The table lists the volume per atom, bulk modulus, Young's modulus and density of 15 crystals that contain antimony, calculated with SevenNet-0 in SevenNet 0.13.0. Such calculations leave open whether each of these crystals can be synthesized. Some of them have been described only theoretically.

| crystal | volume per atom (Å³) | bulk modulus (GPa) | Young's modulus (GPa) | density (g/cm³) |
|---|---|---|---|---|
| In7Au4Sb (R3m) | 25.236 | 46.9 | 17.3 | 9.39 |
| Ni3Sn2Sb2 (C2/m) | 18.608 | 73.2 | 37.8 | 8.38 |
| CrPdSb2 (P-3m1) | 20.983 | 99.3 | 53.1 | 7.95 |
| Mn2NiCuSb2 (P-4m2) | 18.163 | 89.4 | 57.9 | 7.25 |
| Ga3InSb4 (Pm-3m) | 25.677 | 46.6 | 50.6 | 6.56 |
| PbSbAsO6 (P312) | 14.298 | 94.7 | 108.5 | 6.45 |
| K2TaSbO6 (Fm-3m) | 13.033 | 151.3 | 257.6 | 6.08 |
| Ti2Sb2O7 (Fd-3m) | 12.261 | 167.0 | 172.2 | 5.56 |
| ScFeSb2O6 (R3m) | 14.530 | 68.6 | 64.9 | 5.03 |
| Ga3SbAsP (Imm2) | 24.372 | 55.1 | 58.2 | 4.96 |
| AlGaSbAs (Pm) | 26.720 | 49.0 | 52.1 | 4.56 |
| Na2MnZnSb2 (P-4m2) | 25.081 | 23.5 | 19.5 | 4.52 |
| Al4BSb3As2 (Cm) | 24.533 | 61.7 | 61.9 | 4.29 |
| Al2SbAs (Ima2) | 26.585 | 55.5 | 58.4 | 3.91 |
| Ca2MgSbN (P4/mmm) | 20.991 | 69.3 | 90.4 | 3.80 |

The volume per atom is largest for AlGaSbAs, with 26.720 Å³, and smallest for Ti2Sb2O7, with 12.261 Å³. Where the bulk modulus is higher, the volume per atom is usually smaller. Take CrPdSb2 and ScFeSb2O6. The bulk modulus of CrPdSb2 is higher, 99.3 GPa against 68.6 GPa, but its volume per atom, 20.983 Å³, is larger than that of ScFeSb2O6, 14.530 Å³. Another counterexample is AlGaSbAs, whose bulk modulus is higher than that of Na2MnZnSb2 (49.0 GPa against 23.5 GPa), while its volume per atom, at 26.720 Å³, is larger than the 25.081 Å³ of Na2MnZnSb2. ScFeSb2O6 and Ca2MgSbN have nearly the same bulk modulus (68.6 GPa and 69.3 GPa) but clearly different values of the volume per atom, at 14.530 Å³ and 20.991 Å³.